Computed density of states at the Fermi level and density for crystals that contain sulfur

This table covers 6 crystals that contain sulfur. Its columns give the density of states at the Fermi level and density, computed with rev-vdW-DF2 using VASP. The mean atomic mass is not a calculated result. It follows directly from the formula.

| crystal | DOS at the Fermi level (states/eV per atom) | mean atomic mass (u) | density (g/cm³) |
|---|---|---|---|
| NbMoSe2S2 (P3m1) | 0.508 | 68.5 | 5.70 |
| TaMoSe2S2 (P3m1) | 0.499 | 83.2 | 6.93 |
| ReMoSe2S2 (P3m1) | 0.569 | 84.0 | 7.41 |
| Al2Ge2Se2S3 (P3m1) | 0.014 | 50.4 | 4.14 |
| Ga2Ge2Se2S3 (P3m1) | 0.092 | 59.9 | 4.85 |
| TiSiS2 (Pmm2) | 0.172 | 35.0 | 3.32 |

Put the density of states at the Fermi level next to the mean atomic mass. Where the density of states at the Fermi level is higher, the mean atomic mass is mostly higher as well. Compare NbMoSe2S2 with TaMoSe2S2. The density of states at the Fermi level is 0.508 states/eV per atom for NbMoSe2S2 and 0.499 states/eV per atom for TaMoSe2S2. The mean atomic mass is 68.5 u for NbMoSe2S2 and 83.2 u for TaMoSe2S2. So here the trend breaks, since the mean atomic mass of NbMoSe2S2 is lower. In the table, ReMoSe2S2 has the highest density of states at the Fermi level. That value is 0.569 states/eV per atom. At the other end sits Al2Ge2Se2S3, with 0.014 states/eV per atom. Look at the 3 crystals that contain molybdenum. On average their density of states at the Fermi level is 0.525 states/eV per atom. For the rest it is 0.093 states/eV per atom.